Surface energy and mean nearest-neighbour distance of films that contain sulfur from calculation

The table below lists the surface energy and mean nearest-neighbour distance of 9 films that contain sulfur. I calculated all values with PET-OMat-S in UPET.

| crystal | crystal structure | film | surface energy (J/m²) | mean nearest-neighbour distance (Å) |
|---|---|---|---|---|
| In2S3(0001) | R-3c | 11.7 Å | 0.1 | 2.59 |
| CdHgSeS(11-20) | R3m | 8.6 Å | 0.2 | 2.56 |
| Cd2HgSeS2(11-20) | P3m1 | 8.5 Å | 0.2 | 2.53 |
| GeSnSeS(11-20) | R3m | 6.0 Å | 0.3 | 2.52 |
| InCd2CuS4(100) | I-42m | 14.1 Å | 0.8 | 2.41 |
| Zn5Se4S(11-20) | R3m | 6.0 Å | 0.3 | 2.39 |
| In2CuPS2(100) | I-4m2 | 4.0 Å | 0.4 | 2.38 |
| Ti2CS(11-20) | P6_3/mmc | 7.9 Å | 2.2 | 2.17 |
| BeS(110) | zinc blende | 12.1 Å | 0.6 | 2.07 |

The largest mean nearest-neighbour distance in the table belongs to In2S3(0001), at 2.59 Å, and the smallest to BeS(110), at 2.07 Å. As a tendency, the surface energy falls as the mean nearest-neighbour distance rises in this table. Compare InCd2CuS4(100) with In2CuPS2(100). Although InCd2CuS4(100) has the larger mean nearest-neighbour distance, 2.41 Å against 2.38 Å, its surface energy of 0.8 J/m² is higher than that of In2CuPS2(100), 0.4 J/m².